We report calculated refractive index at 589 nm and density of states near the Fermi level for 6 crystals that contain molybdenum. Calculations used r2SCAN in VASP. Mean atomic masses are derived from the formulae and do not result from the calculations.

| crystal | structure | refractive index at 589 nm | DOS within 0.2 eV of the Fermi level (states/eV per atom) | mean atomic mass (u) |
|---|---|---|---|---|
| Al2Mo3 | P4/mbm | 3.633 | 0.746 | 68 |
| Ga2Mo3 | P4/mbm | 3.502 | 0.681 | 85 |
| Zr2TiMoN2 | Amm2 | 3.264 | 0.526 | 59 |
| Mo3P2 | P4/mbm | 2.627 | 0.723 | 70 |
| MoPbO3 | cubic perovskite | 1.227 | 0.405 | 70 |
| BaMoO3 | cubic perovskite | 0.137 | 0.378 | 56 |

Among the listed crystals, refractive index at 589 nm is highest for Al2Mo3 (3.633) and lowest for BaMoO3 (0.137). In most cases the density of states near the Fermi level is higher where the refractive index at 589 nm is higher. Compared with Mo3P2, Ga2Mo3 has a higher refractive index at 589 nm (3.502 against 2.627), while its density of states near the Fermi level is lower (0.681 states/eV per atom against 0.723 states/eV per atom).